### On the mean nearest-neighbour distance, formation energy and density of states near the Fermi level of crystals that contain oxygen

This section turns to 7 crystals that contain oxygen, whose mean nearest-neighbour distance, formation energy and density of states near the Fermi level were computed with PBEsol as implemented in VASP and are listed in the table that follows.

| crystal | mean nearest-neighbour distance (Å) | formation energy (eV/atom) | DOS within 0.2 eV of the Fermi level (states/eV per atom) |
|---|---|---|---|
| Al4TeSeO4 (Cmmm) | 2.15 | -1.8447 | 0.13 |
| La4Te3O3 (P2/m) | 2.62 | -2.2249 | 0.22 |
| TaRuPb2O6 (P4/mmm) | 2.12 | -1.7030 | 0.31 |
| Sr2VO4 (I4/mmm) | 2.09 | -2.8921 | 0.32 |
| TlMo2BiO6 (Pmm2) | 2.09 | -1.5531 | 0.33 |
| NbAg2OsO6 (R-3) | 2.03 | -1.2885 | 0.41 |
| NaLiIr2O6 (R3) | 1.97 | -1.1167 | 0.57 |

- Of all the crystals listed, NaLiIr2O6 shows the highest density of states near the Fermi level (0.57 states/eV per atom), while the lowest density of states near the Fermi level belongs to Al4TeSeO4 (0.13 states/eV per atom).
- The density of states near the Fermi level and the mean nearest-neighbour distance tend to run in opposite directions here: a higher density of states near the Fermi level usually goes together with a smaller mean nearest-neighbour distance.
- The comparison between La4Te3O3 and Al4TeSeO4 does not fit this picture. The density of states near the Fermi level of La4Te3O3 is 0.22 states/eV per atom, higher than the 0.13 states/eV per atom of Al4TeSeO4, but the mean nearest-neighbour distance of La4Te3O3 is larger, at 2.62 Å compared with 2.15 Å.

Calculations like these leave open whether all of the crystals can be produced, and a number of them have so far existed only on paper.